## Calculated net spin moments per atom of crystals that contain platinum

Below are the net spin moments per atom of 8 crystals that contain platinum. They were calculated, not measured. The method was PBEsol, and the program was Quantum ESPRESSO. The geometries come from a prior relaxation with PBE. The mean atomic mass depends only on the formula. It is not an output of the calculations.

| crystal | mean atomic mass (u) | net moment per atom (μB) |
|---|---|---|
| FeNi9PdPt (P4mm) | 74 | 0.78 |
| Ni9PdPt2 (P4/mmm) | 85 | 0.61 |
| CoPtSeS (P-6m2) | 91 | 0.00 |
| FeCoNiPt (R3m) | 92 | 1.39 |
| Mn6CoPt5 (Pmmm) | 114 | 2.20 |
| Fe2Ni2PdPt3 (Pmm2) | 115 | 1.17 |
| FeCoNi2PdPt3 (Pmm2) | 115 | 1.02 |
| NiPt3 (Cu3Au type) | 161 | 0.00 |

No clear tendency links the net spin moment per atom to the mean atomic mass here.